The table lists surface energy and mean nearest-neighbour distance for 11 films with (110) faces, all calculated with MACE-MPA-0 in MACE.

\begin{tabular}{lrrrr}
\hline
crystal & crystal structure & film & surface energy (J/m²) & mean nearest-neighbour distance (Å) \\
\hline
MgO(110) & zinc blende & 9.8 Å & 1.38 & 1.95 \\
Cu4SeO(110) & P-43m & 13.2 Å & 0.21 & 1.99 \\
Rb2KCrF6(110) & Fm-3m & 9.5 Å & 0.42 & 2.21 \\
CrCo2Si(110) & Heusler & 7.9 Å & 1.96 & 2.37 \\
CoRu(110) & P4/mmm & 3.6 Å & 2.31 & 2.42 \\
NiCu(110) & CsCl type & 4.0 Å & 1.44 & 2.45 \\
Pt(110) & fcc & 7.0 Å & 1.97 & 2.70 \\
Ti2ZnAg(110) & P4/mmm & 6.0 Å & 1.46 & 2.76 \\
YRh(110) & CsCl type & 12.0 Å & 1.13 & 2.93 \\
ScAg(110) & CsCl type & 7.3 Å & 1.08 & 2.94 \\
LaHg(110) & CsCl type & 11.1 Å & 0.64 & 3.35 \\
\hline
\end{tabular}

No clear trend links the surface energy to the mean nearest-neighbour distance here. CoRu(110) has the highest surface energy, at 2.31 J/m². Cu4SeO(110) has the lowest, at 0.21 J/m².